# Data brief: formation energy, density and mean nearest-neighbour distance of crystals of space group P4mm

For 12 crystals of space group P4mm, the formation energy, density and mean nearest-neighbour distance were calculated with rev-vdW-DF2 using VASP 6.6.1. The results are tabulated below.

```
crystal	formation energy (eV/atom)	density (g/cm³)	mean nearest-neighbour distance (Å)
Mn2SbCl	-0.0395	4.95	2.481
Fe2PBr	-0.0949	5.23	2.342
Cu2TeS	-0.1324	6.18	2.386
SnPb4Te4Se	-0.2120	8.28	3.211
Zn3CdS4	-0.2802	4.29	2.447
Cd2PCl	-0.3453	5.00	2.644
Cd8Te2Se3S3	-0.4514	6.52	2.722
Nb3Mo3CN5	-0.6744	8.52	2.170
GeSnBr2O2	-1.0812	5.74	2.461
CdSn5O6	-1.3193	6.14	2.233
LiBiO2	-1.5783	7.29	2.058
BaSnBr2O2	-1.7450	5.60	2.592
```

No clear relation between the formation energy and the mean nearest-neighbour distance appeared in this table. Of all entries, SnPb4Te4Se gave the largest mean nearest-neighbour distance (3.211 Å) and LiBiO2 the smallest (2.058 Å).